### Calculated shear modulus and transverse speed of sound of crystals of three elements

For 10 crystals of three elements, the shear modulus and transverse speed of sound given below were calculated at the MACE-MPA-0 level using MACE 0.3.16.

```
crystal   structure  shear modulus (GPa)  transverse speed of sound (km/s)
TaNb2C3        Immm                193.4                               4.4
MnFe2Ni      P4/mmm                 93.5                               3.3
Si2N2O       Cmc2_1                 93.4                               5.9
Nb2V4N3        C2/m                 86.3                               3.6
AlCo2Ni       P-6m2                 79.8                               3.3
PdPt5Ge3       Amm2                 32.3                               1.5
Li2CeP2      P4/nmm                 29.4                               2.6
Pb2TeS       P4/mmm                 20.9                               1.7
ScVSi2         Pmma                 14.8                               1.9
SiSnSe4         I-4                  9.5                               1.5
```

Although their shear modulus is almost equal, at 93.5 GPa for MnFe2Ni and 93.4 GPa for Si2N2O, the two differ markedly in transverse speed of sound: 3.3 km/s against 5.9 km/s. A higher shear modulus is, for the most part, accompanied by a higher transverse speed of sound. The tendency does not hold for PdPt5Ge3 and ScVSi2. Although PdPt5Ge3 has a higher shear modulus (32.3 GPa, against 14.8 GPa for ScVSi2), its transverse speed of sound of 1.5 km/s is lower than the 1.9 km/s of ScVSi2.